**Table of maximum zone-centre phonon frequency without LO shift, isotopically pure lattice thermal conductivity at 300 K and Young's modulus for crystals that contain cadmium**

Here we give the maximum zone-centre phonon frequency without LO shift, isotopically pure lattice thermal conductivity at 300 K and Young's modulus of 6 crystals that contain cadmium. The values come from PET-OMat-S calculations in UPET 0.3.1.

```
crystal             max. phonon at Γ, no LO shift (cm⁻¹)  lattice thermal conductivity at 300 K, single isotopes (W/(m K))  Young's modulus (GPa)
CdTe (zinc blende)                                 129.3                                                               6.0                   33.9
Cd5Te4Se (R3m)                                     172.1                                                               4.0                   36.0
Cd3TeSeS (Imm2)                                    231.7                                                               4.3                   40.8
MgZnCd2Se4 (Amm2)                                  280.0                                                               5.6                   48.5
BeCd2Te2Se (I-4m2)                                 435.9                                                               6.1                   51.4
CdPbP2 (I-42d)                                     288.6                                                              13.1                   55.2
```

In most cases, a crystal with a higher maximum zone-centre phonon frequency without LO shift also has a higher Young's modulus. This is a tendency, not a law. Compare BeCd2Te2Se and CdPbP2: maximum zone-centre phonon frequency without LO shift 435.9 cm⁻¹ and 288.6 cm⁻¹, Young's modulus 51.4 GPa and 55.2 GPa. Here the crystal with the higher maximum zone-centre phonon frequency without LO shift has the lower Young's modulus, against the trend. Of all crystals here, BeCd2Te2Se has the highest maximum zone-centre phonon frequency without LO shift. Its value is 435.9 cm⁻¹. The lowest maximum zone-centre phonon frequency without LO shift belongs to CdTe, with 129.3 cm⁻¹.

The calculations say nothing about whether each crystal can be made. Some of them exist only on paper.